**Table of density, mean nearest-neighbour distance, maximum zone-centre phonon frequency without LO shift and minimum optical phonon frequency for crystals of space group Fm-3m**

This table collects calculated density, mean nearest-neighbour distance, maximum zone-centre phonon frequency without LO shift and minimum optical phonon frequency for 17 crystals of space group Fm-3m. All values come from SevenNet-l3i5 calculations carried out in SevenNet.

```
crystal    density (g/cm³)  mean nearest-neighbour distance (Å)  max. phonon at Γ, no LO shift (cm⁻¹)  min. optical phonon at Γ (cm⁻¹)
ScTaSn2O6              6.8                               2.1823                                   826                           -174.6
Ba2TiRuO6              6.5                               2.1799                                   672                            118.9
HfRuSn2O6              7.7                               2.1684                                   845                           -169.1
La2TiNiS6              4.7                               2.5001                                   484                           -148.7
Fe7Cu                  7.9                               2.5654                                   275                            101.2
TiTaGe2O6              6.3                               2.1327                                   873                           -201.8
RbKMg2F6               3.5                               2.2157                                   452                            107.3
Cs2NaBiF6              5.0                               2.4975                                   431                             38.1
Cs3HoBr6               3.6                               3.1686                                   167                            -26.1
Mg2ZrTiO6              3.7                               2.1192                                   927                           -299.3
Ba2TiTaO6              7.2                               2.2086                                   661                            110.1
Ru3Si                 10.1                               2.6024                                   226                             66.0
SrHf2PbO6              8.7                               2.2465                                   821                           -151.2
La2ScInO6              6.3                               2.2114                                   781                           -272.6
Ba2TaAlO6              7.3                               2.1719                                   744                            131.9
Lu2TiCoO6              8.4                               2.0550                                   766                           -365.5
SrHf2CdO6              7.7                               2.2316                                   864                           -215.7
```

At one end of the range stands Cs3HoBr6, with a mean nearest-neighbour distance of 3.1686 Å. At the other stands Lu2TiCoO6, with 2.0550 Å. The maximum zone-centre phonon frequency without LO shift and the mean nearest-neighbour distance broadly move in opposite directions: where the former is higher, the latter is usually smaller. Compared with Ba2TaAlO6, SrHf2CdO6 has the higher maximum zone-centre phonon frequency without LO shift (864 cm⁻¹ against 744 cm⁻¹) and yet the larger mean nearest-neighbour distance (2.2316 Å against 2.1719 Å).

The phonon frequencies are tabulated with imaginary values shown as negative. A structure with a negative entry is not stable in this form. Such calculations leave open whether each of these crystals can be made, and some of them exist only on paper.